Overview of the mean nearest-neighbour distance and surface energy of films that contain arsenic

I computed the mean nearest-neighbour distance and surface energy of 11 films that contain arsenic at the PBEsol level with GPAW, and the table below summarizes the values.

\begin{tabular}{lrrrr}
\hline
crystal & crystal structure & film & mean nearest-neighbour distance (Å) & surface energy (J/m²) \\
\hline
BiAs(100) & C2/m & 14.4 Å & 2.70 & 0.3 \\
Ga3Bi2As(010) & Imm2 & 19.4 Å & 2.56 & 0.4 \\
CdAs(010) & Pbca & 11.7 Å & 2.55 & 0.5 \\
AlGaSbAs(11-20) & P3m1 & 6.3 Å & 2.50 & 0.6 \\
CaMnFeAs2(100) & I-4m2 & 5.7 Å & 2.47 & 1.4 \\
LiAsSe2(110) & C2/m & 16.2 Å & 2.47 & 0.2 \\
GaAs(11-20) & wurtzite & 10.0 Å & 2.44 & 0.6 \\
Al2In3As2P3(010) & Cm & 6.1 Å & 2.43 & 0.8 \\
SrCo2As2(101) & I4/mmm & 11.1 Å & 2.43 & 1.1 \\
B3BiSbAs(11-20) & P3m1 & 3.7 Å & 2.09 & 0.9 \\
BAs(110) & zinc blende & 5.1 Å & 2.04 & 1.7 \\
\hline
\end{tabular}

As a rule, though with some exceptions, I find a smaller mean nearest-neighbour distance for crystals whose surface energy is higher. For CaMnFeAs2(100) and Al2In3As2P3(010), the trend is reversed: CaMnFeAs2(100) has the higher surface energy of the two (1.4 J/m² and 0.8 J/m²), but the mean nearest-neighbour distance of CaMnFeAs2(100) (2.47 Å) is larger than that of Al2In3As2P3(010) (2.43 Å).

Another exception concerns CdAs(010) and LiAsSe2(110). Although the surface energy of CdAs(010) is higher (0.5 J/m² compared with 0.2 J/m²), its mean nearest-neighbour distance (2.55 Å) is larger than that of LiAsSe2(110) (2.47 Å). The mean nearest-neighbour distance ranges from 2.04 Å for BAs(110) to 2.70 Å for BiAs(100).